This table covers 10 crystals of space group Fm-3m and gives band gap and formation energy for each. The values come from r2SCAN calculations run in VASP.

```
crystal     band gap (eV)  formation energy (eV/atom)
CaSnF6                6.6                     -3.3191
Cs2NaLaCl6            5.4                     -2.4653
BaCaSn2O6             2.0                     -2.4206
TiVF6                 0.5                     -3.5189
Ca6SiSnO2             0.2                     -1.7241
Ir7Sb                 0.0                      0.0642
ZrCoF6                0.0                     -3.3041
La2TiVO6              0.0                     -3.4328
Sr2HfCrO6             0.0                     -3.1918
Cu3Ir                 0.0                      0.1710
```

Band gap and formation energy show no clear relation in this table.